Crystals of three elements and their density and mean nearest-neighbour distance

For 9 crystals of three elements, we calculated the density and mean nearest-neighbour distance with SCAN as implemented in VASP.

```
crystal                    density (g/cm³)  mean nearest-neighbour distance (Å)
LuPtSb (half-Heusler)                12.27                                 2.79
HfTiGe2 (R-3m)                        8.53                                 2.60
InBiTe2 (R-3m)                        7.26                                 3.20
BaCrO3 (cubic perovskite)             6.49                                 2.13
AlIn2N3 (I-4m2)                       6.07                                 2.04
ScGa3C (Pm-3m)                        5.47                                 2.34
MnCO3 (R-3c)                          3.77                                 1.47
ScB3N4 (Amm2)                         3.41                                 1.58
Li6TeC (P-6m2)                        2.44                                 2.23
```

The density is highest for LuPtSb and lowest for Li6TeC. There is a tendency for the density to be higher where the mean nearest-neighbour distance is larger. The tendency does not hold for ScGa3C and BaCrO3. Although ScGa3C has a larger mean nearest-neighbour distance, 2.34 Å compared with 2.13 Å, its density of 5.47 g/cm³ is lower than the 6.49 g/cm³ of BaCrO3.